# Computed c-axis product of resistivity and mean free path, basal-plane Drude plasma energy and volume per atom for a set of crystals of space group R-3m

Listed in this table are 10 crystals of space group R-3m, together with their c-axis product of resistivity and mean free path, basal-plane Drude plasma energy and volume per atom. All values were calculated with PBE using VASP 6.6.1.

\begin{tabular}{lrrr}
\hline
crystal & c-axis product of resistivity and mean free path (×10⁻¹⁶ Ω m²) & basal-plane Drude plasma energy (eV) & volume per atom (Å³) \\
\hline
HfNbGe2 & 17.652 & 4.01 & 19.04 \\
TaNbP2 & 6.076 & 7.69 & 16.27 \\
RuMo & 6.363 & 9.01 & 14.83 \\
Al2PN & 20.307 & 6.14 & 12.06 \\
ZrTaC2 & 9.613 & 5.89 & 12.05 \\
TiTaB2 & 8.964 & 6.19 & 11.88 \\
HfNbC2 & 9.843 & 5.54 & 11.84 \\
HfTaC2 & 9.592 & 6.14 & 11.81 \\
TaNbC2 & 8.967 & 7.33 & 11.25 \\
TiTaC2 & 9.256 & 6.04 & 10.73 \\
\hline
\end{tabular}

As a rule, the c-axis product of resistivity and mean free path and the basal-plane Drude plasma energy move in opposite directions in this table, although individual crystals may depart from this. Compare Al2PN and ZrTaC2: the c-axis product of resistivity and mean free path is larger for Al2PN (20.307 ×10⁻¹⁶ Ω m² against 9.613 ×10⁻¹⁶ Ω m²), whereas the basal-plane Drude plasma energy of Al2PN is higher (6.14 eV against 5.89 eV). This does not follow the tendency. Down one group of the periodic table, with all other elements unchanged, the basal-plane Drude plasma energy does not change in a single direction: TiTaC2 6.04 eV, ZrTaC2 5.89 eV, HfTaC2 6.14 eV. The basal-plane Drude plasma energy ranges from 4.01 eV for HfNbGe2 to 9.01 eV for RuMo. The mean basal-plane Drude plasma energy is 5.23 eV for the 3 crystals that contain hafnium, as against 6.90 eV for the rest of the table.